### Density and volume per atom of crystals of space group Amm2 that contain tungsten

The values below are calculated, not measured. They give the density and volume per atom of 9 crystals of space group Amm2 that contain tungsten, from LDA runs in SIESTA.

| crystal | density (g/cm³) | volume per atom (Å³) |
|---|---|---|
| TaW2CN2 | 15.945 | 10.217 |
| Ta2WCN2 | 14.692 | 11.034 |
| Co5RuW2 | 13.883 | 11.414 |
| Co3Cu3W2 | 13.259 | 11.508 |
| WMo3O12 | 5.817 | 11.842 |
| IrRu5WMo | 14.804 | 13.703 |
| WMoSi2Ge2 | 9.531 | 13.973 |
| Ta2NbW3 | 17.199 | 16.194 |
| In2W2PC | 10.850 | 16.332 |

No clear pattern connects the density with the volume per atom in this table. To get the density, divide the mean atomic mass by the volume per atom. If the mass is in u and the volume in Å³, the factor 1.6605 converts the result to g/cm³. The volume per atom ranges from 10.217 Å³ for TaW2CN2 to 16.332 Å³ for In2W2PC. Compare Ta2WCN2 with IrRu5WMo. Their density is close, 14.692 g/cm³ and 14.804 g/cm³. But the volume per atom is 11.034 Å³ for Ta2WCN2 and 13.703 Å³ for IrRu5WMo. LDA usually gives volumes slightly smaller than measured ones. So its densities are usually slightly too high.